All values in the table were calculated with PBEsol in Quantum ESPRESSO and give the net spin moment per atom and Fermi velocity of 7 crystals of space group R-3m.

| crystal | net moment per atom (μB) | mean Fermi velocity (×10⁵ m/s) |
|---|---|---|
| MnCo3 | 2.01 | 2.749 |
| Mn2PCl | 1.43 | 2.714 |
| Fe2NiRu | 1.22 | 2.960 |
| FeNi3 | 1.10 | 2.751 |
| FeNi2Pt | 1.08 | 3.325 |
| FePd3 | 0.96 | 3.742 |
| FePt3 | 0.89 | 4.468 |

The net spin moment per atom ranges from 0.89 μB for FePt3 to 2.01 μB for MnCo3. A higher Fermi velocity mostly goes with a smaller net spin moment per atom. One exception is MnCo3, whose Fermi velocity (2.749 ×10⁵ m/s) is higher than that of Mn2PCl (2.714 ×10⁵ m/s) while its net spin moment per atom (2.01 μB) is larger than that of Mn2PCl (1.43 μB).